Listed below are 6 crystals of the Cu3Au type that contain rhodium with their Young's modulus and Poisson's ratio. All values were computed with PBE using GPAW.

```
crystal  Young's modulus (GPa)  Poisson's ratio
Rh3Ge                    158.7            0.377
AgRh3                    214.6            0.318
Pd3Rh                    179.0            0.341
CuRh3                    241.1            0.315
NbRh3                    367.3            0.255
HfRh3                    293.4            0.276
```

The ranking by Young's modulus is the exact inverse of the ranking by Poisson's ratio, for every crystal in the table. The Young's modulus ranges from 158.7 GPa for Rh3Ge to 367.3 GPa for NbRh3.